### A table of maximum atomic spin moment and maximum shift of a host atom for point defects in crystals that contain aluminium

This table collects calculated maximum atomic spin moment and maximum shift of a host atom for 7 point defects in crystals that contain aluminium, obtained with r2SCAN+rVV10 in the unnamed plane-wave code.

```
crystal    crystal structure                                                     defect  max. spin moment of an atom (μB)  max. shift of a host atom (Å)
Al2GaInN4              P-42m                               In vacancy, cell of 31 atoms                              0.51                           0.05
Al5Co4Pt              P4/mmm          Co-on-Al antisite (site 3 of 3), cell of 40 atoms                              2.22                           0.06
GaAlP2                   R3m  Al-on-P antisite (next to 3 Ga and 1 P), cell of 28 atoms                              0.14                           0.16
Li2VAlO4                Pmmn                         V-on-Li antisite, cell of 32 atoms                              1.74                           0.18
ScAlN2                P4/mmm                               Sc vacancy, cell of 63 atoms                              0.49                           0.25
Sc2AlGaO6                 R3                               Al vacancy, cell of 39 atoms                              0.49                           0.32
La2AlFeO6                R-3                        Fe-on-La antisite, cell of 40 atoms                              3.97                           0.40
```

The maximum shift of a host atom does not follow the maximum atomic spin moment in any clear way for these crystals. The 3 crystals that contain oxygen have a mean maximum shift of a host atom of 0.30 Å, while the others have one of 0.13 Å.